**Calculated effective hole mass, effective electron mass and band gap of crystals that contain aluminium**

This table gathers effective hole mass, effective electron mass and band gap for 17 crystals that contain aluminium. All of them came from LDA calculations run in Quantum ESPRESSO 7.5. Before these calculations, the crystal structures had been relaxed with PBEsol.

| crystal | structure | hole mass (mₑ) | electron mass (mₑ) | band gap (eV) |
|---|---|---|---|---|
| Al2SbAs | F-43m | 0.167 | 0.08 | 0.359 |
| AlP | Pa-3 | 0.290 | 0.19 | 0.989 |
| AlGa2N3 | Imm2 | 0.479 | 0.22 | 2.494 |
| AlGaIn2O6 | P-6m2 | 1.835 | 0.23 | 1.788 |
| ScAl2InN4 | P3m1 | 0.740 | 0.29 | 1.701 |
| Al4AsP3 | P-43m | 0.303 | 0.29 | 1.154 |
| Al4As3P | P-43m | 0.246 | 0.30 | 1.234 |
| Al2AsP | R3m | 0.269 | 0.32 | 1.263 |
| Al5SbAs4 | R3m | 0.257 | 0.32 | 0.541 |
| Al3P2N | Cmc2_1 | 0.571 | 0.35 | 1.808 |
| LaScAl2O6 | P-3m1 | 1.654 | 0.42 | 3.550 |
| YAlO3 | cubic perovskite | 0.738 | 0.45 | 2.818 |
| Sc3AlN4 | P-43m | 1.916 | 0.50 | 2.447 |
| LaYAl2O6 | I-42m | 1.080 | 0.63 | 3.605 |
| AlInGeSnO6 | R3 | 1.526 | 0.98 | 1.328 |
| ScAlO3 | R3m | 0.883 | 1.48 | 3.988 |
| Sc2AlGaO6 | R3 | 1.587 | 2.37 | 4.314 |

Crystals with a larger band gap mostly had a larger effective electron mass as well. The tendency did not hold for AlGa2N3 and Al2AsP. Although AlGa2N3 had the larger band gap, 2.494 eV against 1.263 eV, its effective electron mass was smaller (0.22 mₑ against 0.32 mₑ).

At one end of the range was Sc2AlGaO6, with an effective electron mass of 2.37 mₑ. At the other was Al2SbAs, with 0.08 mₑ. The mean effective electron mass was 0.94 mₑ for the 7 crystals that contain oxygen and 0.29 mₑ for the remainder.